### Crystals that contain mercury: effective electron mass, volume per atom and band gap

The table below lists the effective electron mass, volume per atom and band gap of 9 crystals that contain mercury, calculated with LDA in the unnamed code.

\begin{tabular}{lrrr}
\hline
crystal & electron mass (mₑ) & volume per atom (Å³) & band gap (eV) \\
\hline
MgCdHgTe3 (Imm2) & 0.06 & 32.8 & 0.6 \\
Mg2ZnCd2HgTe6 (C2) & 0.08 & 31.7 & 0.9 \\
Mg2CdHg2Te3S2 (Cm) & 0.07 & 28.6 & 0.3 \\
Mg3Hg2Te3S2 (Cm) & 0.11 & 28.3 & 0.6 \\
Be2Cd2HgTe5 (R3m) & 0.07 & 28.3 & 0.5 \\
Ga4Hg11P4Cl16 (C2/m) & 0.48 & 27.4 & 2.1 \\
MgZn3Hg2Se6 (P31m) & 0.06 & 24.1 & 0.5 \\
Mg2HgSeS2 (Cm) & 0.18 & 23.8 & 1.5 \\
Zn2HgSeS2 (Cm) & 0.08 & 21.3 & 0.7 \\
\hline
\end{tabular}

Crystals with a larger band gap mostly had a larger effective electron mass as well, though not in every case. The trend did not hold for MgCdHgTe3 and Mg2CdHg2Te3S2: MgCdHgTe3 had the larger band gap (0.6 eV, against 0.3 eV for Mg2CdHg2Te3S2), but its effective electron mass, 0.06 mₑ, was smaller than that of Mg2CdHg2Te3S2, 0.07 mₑ. Averaged over the 5 crystals that contain tellurium, the band gap was 0.6 eV. For the remaining crystals the mean was 1.2 eV. The largest band gap in the table was found for Ga4Hg11P4Cl16, at 2.1 eV. The smallest band gap was that of Mg2CdHg2Te3S2, at 0.3 eV. Calculated with LDA, band gaps are usually below the measured ones.